The following table covers 8 arsenic-doped crystals. It shows their calculated substitution energy, maximum gap near the Fermi level and distance to the site's neighbours, obtained with LDA in VASP 6.6.1.

```
crystal     crystal structure                                                               defect  substitution energy (eV)  max. gap near the Fermi level (eV)  mean distance to neighbours (Å)
SrCaO2                   R-3m                                           As-doped, cell of 28 atoms                     7.709                                 1.6                            2.741
AlN                  wurtzite                                           As-doped, cell of 36 atoms                     5.795                                 2.8                            2.244
Mg3SeS2                  C2/m  As-doped, +2% biaxial strain in the (11-20) plane, cell of 24 atoms                     3.229                                 1.5                            2.657
CeOs4P12                 Im-3                                           As-doped, cell of 34 atoms                     0.600                                 0.2                            2.399
AlGa4P5                   R3m                                           As-doped, cell of 30 atoms                     0.321                                 1.4                            2.409
Al2CS                     R3m   As-doped, −2% biaxial strain in the (0001) plane, cell of 28 atoms                    -0.039                                 0.6                            2.351
HfSiC2                    R3m                                           As-doped, cell of 28 atoms                    -0.489                                 1.2                            2.502
Al2Ga2SbP3                R3m                                           As-doped, cell of 32 atoms                    -1.053                                 0.3                            2.414
```

- The largest distance to the site's neighbours in this set belongs to As-doped SrCaO2, and the smallest distance to the site's neighbours belongs to As-doped AlN. Their values are 2.741 Å and 2.244 Å.
- We find no clear trend connecting distance to the site's neighbours and maximum gap near the Fermi level for these crystals.
- Compare As-doped CeOs4P12 with As-doped AlGa4P5. With a distance to the site's neighbours of 2.399 Å and 2.409 Å, the two are close. With a maximum gap near the Fermi level of 0.2 eV and 1.4 eV, they are not.

These defect energies are for neutral defects. The atoms that are added or removed are exchanged with the pure elements.